**A computational survey of transverse speed of sound and elastic constant C44 in crystals of four elements**

For 10 crystals of four elements, the table lists the transverse speed of sound and elastic constant C44 as computed with PBEsol. I ran all calculations in VASP.

| crystal | transverse speed of sound (km/s) | C44 (GPa) |
|---|---|---|
| YSc2AlN4 (R-3m) | 5.25 | 136 |
| Al4SeCN2 (I-42m) | 4.86 | 118 |
| AlSiCN (P3m1) | 6.65 | 114 |
| SrTi2PbO6 (Fm-3m) | 3.98 | 107 |
| Al3PtRhIr (P4mm) | 2.77 | 107 |
| Y2AlInN4 (R3m) | 3.87 | 94 |
| LiMgRhSn (F-43m) | 2.69 | 75 |
| GaInAg2Se4 (I-4) | 1.68 | 22 |
| MgZn2Cd3O6 (P31m) | 2.05 | 20 |
| HgPb2TeS2 (P3m1) | 1.00 | 13 |

I find the highest transverse speed of sound for AlSiCN and the lowest for HgPb2TeS2, at 6.65 km/s and 1.00 km/s respectively. I observe a tendency for the elastic constant C44 to increase along with the transverse speed of sound, with some exceptions.

An exception: AlSiCN has a higher transverse speed of sound than YSc2AlN4 (6.65 km/s against 5.25 km/s), yet its elastic constant C44 of 114 GPa is lower than the 136 GPa of YSc2AlN4. I find a mean transverse speed of sound of 5.16 km/s for the 4 crystals that contain nitrogen, and of 2.36 km/s for all others.